**Crystals that contain niobium: calculated Debye temperature and bulk modulus**

Using PBEsol calculations run in SIESTA, the Debye temperature and bulk modulus were determined for 12 crystals that contain niobium. The results are shown below.

| crystal | structure | elastic Debye temperature (K) | bulk modulus (GPa) |
|---|---|---|---|
| NbAu3Te3Se | R3m | 145.2 | 28.61 |
| NbCu3Te3Se | R3m | 213.2 | 34.63 |
| KNbS3 | Amm2 | 279.7 | 46.10 |
| NbZn3 | Cu3Au type | 440.3 | 143.28 |
| NbAl | Cmmm | 461.1 | 153.63 |
| NbP | WC type | 558.3 | 199.74 |
| Nb3Au | Pm-3n | 333.6 | 206.00 |
| Nb6AuPt | Pm-3 | 354.9 | 215.96 |
| Nb3Pt | Pm-3n | 360.4 | 227.99 |
| NbMo | Cmmm | 393.9 | 236.16 |
| NbN | WC type | 785.1 | 340.83 |
| TaNbN2 | Imm2 | 701.7 | 350.84 |

Sorting the crystals by bulk modulus reveals a general tendency for the Debye temperature to be higher where the bulk modulus is higher. The trend does not hold for every pair. For Nb3Au the bulk modulus is 206.00 GPa, higher than the 143.28 GPa of NbZn3, but the Debye temperature of Nb3Au is 333.6 K, which is lower than the 440.3 K found for NbZn3. The 3 crystals that contain gold have a mean Debye temperature of 277.9 K, while the mean for the remaining crystals is 466.0 K. Among all entries, the highest Debye temperature is found for NbN and the lowest Debye temperature for NbAu3Te3Se, with values of 785.1 K and 145.2 K respectively.